## Films with (110) faces: work function, maximum atomic spin moment and density of states near the Fermi level

For this table we took 10 films with (110) faces and ran PBEsol calculations in SIESTA to get their work function, maximum atomic spin moment and density of states near the Fermi level. Before any of this, the crystal structures had been relaxed with PBE.

```
crystal,crystal structure,film,work function (eV),max. spin moment of an atom (μB),DOS within 0.2 eV of the Fermi level (states/eV per atom)
MnPtSb(110),half-Heusler,11.0 Å,4.446,4.28,0.4
MnNiSb(110),half-Heusler,4.2 Å,4.229,4.06,0.7
MnGa(110),P4/mmm,3.8 Å,4.273,3.63,1.0
Mn2ZnAl(110),P4/mmm,5.8 Å,4.114,3.49,0.8
Fe2NiRu(110),P4/mmm,4.2 Å,4.547,3.11,1.4
FeNi(110),P4/mmm,8.9 Å,4.356,2.97,0.9
Fe3Co2Ni(110),P4/mmm,4.1 Å,4.664,2.95,0.7
AlFeCo2(110),P4/mmm,4.0 Å,4.594,2.83,1.2
CoNiSi(110),half-Heusler,7.6 Å,4.291,0.87,1.1
Ni(110),fcc,6.2 Å,4.206,0.80,1.9
```

MnPtSb(110) stood out with the largest maximum atomic spin moment of the set, 4.28 μB, and Ni(110) with the smallest maximum atomic spin moment, 0.80 μB. There was a rough trend the other way round: a higher density of states near the Fermi level tended to come with a smaller maximum atomic spin moment.

Take MnGa(110) and Fe3Co2Ni(110). MnGa(110) had a higher density of states near the Fermi level (1.0 states/eV per atom vs. 0.7 states/eV per atom) but a larger maximum atomic spin moment (3.63 μB vs. 2.95 μB), which went against the trend. Among the 4 crystals that contain manganese, the average maximum atomic spin moment was 3.87 μB, against 2.25 μB among all the others.